The table lists the volume per atom and density of 12 crystals of space group Imm2, calculated with SevenNet-l3i5 in SevenNet. Values of mean atomic mass follow from each formula and are not outputs of the calculations.

| crystal | volume per atom (Å³) | mean atomic mass (u) | density (g/cm³) |
|---|---|---|---|
| AlB2As3 | 16.1 | 45.56 | 4.7 |
| AlB2Sb3 | 21.9 | 68.98 | 5.2 |
| AlB2N3 | 7.4 | 15.10 | 3.4 |
| Nb6AsP5 | 16.4 | 65.60 | 6.6 |
| ReSnTe2S2 | 28.5 | 104.04 | 6.1 |
| Sr6GeSnO2 | 27.1 | 74.91 | 4.6 |
| Mg2PbTe2Se | 36.5 | 98.33 | 4.5 |
| AlB2P3 | 13.8 | 23.59 | 2.8 |
| WMoN2 | 10.4 | 76.95 | 12.3 |
| NaNO2 | 14.0 | 17.25 | 2.0 |
| CaAl2In2 | 24.7 | 64.74 | 4.4 |
| ScAl2InO6 | 10.0 | 30.97 | 5.1 |

As a tendency, the volume per atom grows with the mean atomic mass across these crystals. Compare WMoN2 and CaAl2In2: the mean atomic mass is 76.95 u for WMoN2 and 64.74 u for CaAl2In2, yet the volume per atom of WMoN2, 10.4 Å³, is smaller than that of CaAl2In2, 24.7 Å³. The 3 crystals that contain nitrogen have a mean volume per atom of 10.6 Å³, the others a mean of 21.7 Å³.